## Transverse speed of sound and Young's modulus for a set of crystals of three elements

The following table gives the calculated transverse speed of sound and Young's modulus for each of 15 crystals of three elements. All values were obtained with PET-OMAD-S in UPET.

```
crystal                    transverse speed of sound (km/s)  Young's modulus (GPa)
ZrTiC2 (P-6m2)                                          5.0                  372.3
Ti3Si5C8 (P-4)                                          4.8                  209.7
HfTiC2 (Cm)                                             4.1                  393.9
TiTaN2 (P-6m2)                                          4.1                  436.8
GeSnO4 (I4_1md)                                         3.8                  240.6
MgCdO2 (Pmmn)                                           3.3                  177.5
Li2ZrF6 (P-31m)                                         3.2                   90.4
Zn3MoN4 (Pmc2_1)                                        2.9                  130.4
TiSnN2 (Ima2)                                           2.7                  107.0
BaPbO3 (cubic perovskite)                               2.7                  153.7
ZnWO4 (P2/c)                                            2.5                  135.2
In2AsP (Imma)                                           2.2                   81.6
Zn3CdTe4 (P-43m)                                        1.9                   56.5
Cd2SeS (Pmn2_1)                                         1.7                   41.8
LaPd2Pb (P4/mmm)                                        1.2                   40.4
```

On the whole, crystals with a higher transverse speed of sound also have a higher Young's modulus. Consider, as a counterexample, Li2ZrF6 and ZnWO4. The transverse speed of sound is 3.2 km/s for Li2ZrF6 and 2.5 km/s for ZnWO4, whereas the Young's modulus is 90.4 GPa and 135.2 GPa, so the Young's modulus of Li2ZrF6 is lower despite its higher transverse speed of sound. Grouping the table, we obtain a mean transverse speed of sound of 4.6 km/s for the 3 crystals that contain carbon and of 2.7 km/s for all others.